# Crystals that contain aluminium and their minimum direct gaps

For 13 crystals that contain aluminium, the minimum direct gaps given below were obtained from mBJ calculations carried out in VASP 6.6.1. All values refer to crystal structures that had been relaxed with PBE in an earlier step. The mean atomic mass is included for reference. It is derived from the formula rather than from the calculations.

| crystal | structure | minimum direct gap (eV) | mean atomic mass (u) |
|---|---|---|---|
| AlN | P6_3/mmc | 4.454 | 20.49 |
| MgAl4SnO8 | F-43m | 2.873 | 27.07 |
| YScAlN3 | P3m1 | 2.395 | 33.81 |
| Al4SbAsP2 | Cm | 1.551 | 45.82 |
| Al2GaIn3N6 | Cm | 1.781 | 46.02 |
| Al3BAs4 | Pm | 1.108 | 48.93 |
| VAlAg4O6 | F222 | 0.536 | 50.45 |
| TaAlSn2O6 | P4/mmm | 1.914 | 54.13 |
| Al3InAs4 | Pm | 1.791 | 61.93 |
| Al2Ga3Sb2As3 | I-4m2 | 0.975 | 73.14 |
| AlIn2SbAs2 | Imm2 | 0.546 | 88.04 |
| InAlSb2 | P-4m2 | 0.973 | 96.33 |
| AlGaIn2Sb4 | Pm | 0.332 | 101.67 |

A higher mean atomic mass is, for most entries, accompanied by a smaller minimum direct gap. The trend does not hold for TaAlSn2O6 and Al4SbAsP2. Although the mean atomic mass of TaAlSn2O6, 54.13 u, is higher than that of Al4SbAsP2, 45.82 u, the minimum direct gap of TaAlSn2O6 (1.914 eV) is larger than that of Al4SbAsP2 (1.551 eV). Al3InAs4 and Al3BAs4 form another such case. With 61.93 u, Al3InAs4 has a higher mean atomic mass than Al3BAs4 with 48.93 u, but its minimum direct gap is larger, at 1.791 eV against 1.108 eV. Among the entries, 3 crystals contain nitrogen. Their mean minimum direct gap is 2.877 eV, against 1.260 eV for the rest of the table.